The table lists the lattice parameter c, minimum optical phonon frequency and density of 11 crystals of space group Pnnm, calculated with SevenNet-l3i5 in SevenNet 0.13.0.

\begin{tabular}{lrrr}
\hline
crystal & c (Å) & min. optical phonon at Γ (cm⁻¹) & density (g/cm³) \\
\hline
LiPtGe2 & 4.31 & -80.14 & 8.855 \\
La4N2O3 & 3.67 & -35.87 & 6.598 \\
CuAuSn2 & 4.33 & 29.50 & 9.552 \\
La4Se3N2 & 4.13 & 29.96 & 5.749 \\
La4Te3N2 & 4.20 & 31.80 & 5.827 \\
NiPtSn2 & 4.11 & 36.36 & 10.541 \\
MnCrSb2 & 4.07 & 40.39 & 7.264 \\
RuAs2 & 3.02 & 84.32 & 8.050 \\
GeC & 3.24 & 109.03 & 5.454 \\
FeSe2 & 3.61 & 121.58 & 7.078 \\
SiC & 3.09 & 215.52 & 3.026 \\
\hline
\end{tabular}

Where the minimum optical phonon frequency is higher, the lattice parameter c is mostly smaller. La4Te3N2 departs from this tendency: its minimum optical phonon frequency is higher than that of La4N2O3 (31.80 cm⁻¹ against −35.87 cm⁻¹), yet its lattice parameter c is larger (4.20 Å against 3.67 Å).

Another exception involves FeSe2 and RuAs2. The minimum optical phonon frequency of FeSe2 is higher than that of RuAs2, at 121.58 cm⁻¹ versus 84.32 cm⁻¹, but its lattice parameter c of 3.61 Å is larger than the 3.02 Å of RuAs2. The highest minimum optical phonon frequency belongs to SiC (215.52 cm⁻¹), the lowest to LiPtGe2 (−80.14 cm⁻¹).

Negative entries in the phonon table represent imaginary frequencies. Any such mode indicates that the structure, as given, is not stable.